**Calculated defect formation energy, gap between filled and empty levels and outward shift of the neighbours of point defects in crystals that contain indium**

This table brings together the defect formation energy, gap between filled and empty levels and outward shift of the neighbours of 8 point defects in crystals that contain indium. The numbers come from calculations with r2SCAN in VASP.

```
crystal	crystal structure	defect	defect formation energy (eV)	gap between filled and empty levels (eV)	mean outward shift of neighbours (Å)
AlGa2InP4	Amm2	Al-on-In antisite, cell of 32 atoms	-0.98	1.60	-0.136
Y2InN3	P-3m1	Y-on-In antisite, cell of 24 atoms	-3.84	1.42	0.014
AlGaIn2P4	R3m	Ga-on-In antisite (site 2 of 2), cell of 32 atoms	-0.32	1.27	-0.129
Al2In3As2P3	Cm	P-on-In antisite (site 2 of 3), cell of 30 atoms	2.82	0.59	-0.088
Al2GaInO6	R3	Al vacancy (site 1 of 2), cell of 39 atoms	12.35	0.39	0.260
MgIn2S4	spinel	In vacancy, cell of 27 atoms	5.07	0.00	0.201
Sr2TaInO6	C2/m	Sr vacancy, cell of 29 atoms	9.84	0.00	0.263
Ga2In3As2P3	R3m	As vacancy (next to 3 Ga and 1 In), cell of 29 atoms	3.54	0.00	-0.156
```

Sorting the table by gap between filled and empty levels shows that the defect formation energy mostly goes the other way, so a larger gap between filled and empty levels tends to go with a lower defect formation energy. An exception to this trend shows up with the Al vacancy in Al2GaInO6 and the In vacancy in MgIn2S4. Although the Al vacancy in Al2GaInO6 has the larger gap between filled and empty levels of the two (0.39 eV against 0.00 eV), its defect formation energy is higher, at 12.35 eV against 5.07 eV. The defect formation energy spans from -3.84 eV for the Y-on-In antisite in Y2InN3 up to 12.35 eV for the Al vacancy in Al2GaInO6. We consider neutral defects only, with energies given for atoms exchanged with the pure elements.